Transverse speed of sound, bulk modulus, mean nearest-neighbour distance and Young's modulus of crystals that contain copper

The table lists the transverse speed of sound, bulk modulus, mean nearest-neighbour distance and Young's modulus of 10 crystals that contain copper. All values were calculated with PET-OMAD-S in UPET.

```
crystal     structure  transverse speed of sound (km/s)  bulk modulus (GPa)  mean nearest-neighbour distance (Å)  Young's modulus (GPa)
Cu2IN              C2                             1.454               76.48                               2.0269                   34.7
Li2VCuS4        P-42m                             1.780               17.52                               2.2460                   19.3
ZnCuS2          P-4m2                             1.984               81.20                               2.2538                   49.0
Zn3CuS4         P-43m                             2.338               77.55                               2.2728                   64.4
Ga3Cu2          P-3m1                             1.197               83.70                               2.4689                   30.9
In2CuAgSe4        I-4                             1.641               55.99                               2.4757                   42.9
Cu6Ag            C2/m                             2.144              147.05                               2.5129                  120.1
CuSe        rock salt                             1.779              109.41                               2.5213                   65.4
In4Cu            Ccce                             0.920               51.74                               2.7159                   18.8
AlCuTe2          R-3m                             2.116               75.36                               2.7747                   78.7
```

The transverse speed of sound ranges from 0.920 km/s for In4Cu to 2.338 km/s for Zn3CuS4. Crystals with a higher transverse speed of sound mostly have a higher Young's modulus as well. Li2VCuS4 and Cu2IN go against this tendency. The transverse speed of sound of Li2VCuS4 is higher, at 1.780 km/s against 1.454 km/s. Yet its Young's modulus is lower, at 19.3 GPa against 34.7 GPa. The 3 crystals that contain sulfur have a mean transverse speed of sound of 2.034 km/s. The remaining crystals have a mean of 1.607 km/s. Li2VCuS4 and CuSe have nearly the same transverse speed of sound, 1.780 km/s and 1.779 km/s. Their Young's modulus differs clearly, with 19.3 GPa against 65.4 GPa.